## Computed formation energy and shear modulus of crystals that contain tellurium

We calculated the formation energy and shear modulus of 7 crystals that contain tellurium with r2SCAN, using VASP 6.6.1, and collected the results in the table below.

```
crystal,structure,formation energy (eV/atom),shear modulus (GPa)
In3CuP2Te2,P-4m2,-0.3578,27
YTe,rock salt,-1.5335,26
InCuTe2,I-42d,-0.3727,22
HgPb3Te4,Pm-3m,-0.3644,21
Mg2AlCuTe4,I-42m,-0.7200,18
Hg4TeSe3,Cmmm,-0.0744,18
CdTe,wurtzite,-0.5615,14
```

Looking at the formation energy, Hg4TeSe3 comes out on top with -0.0744 eV/atom, and YTe comes last with -1.5335 eV/atom. The formation energy does not follow the shear modulus in any obvious way here.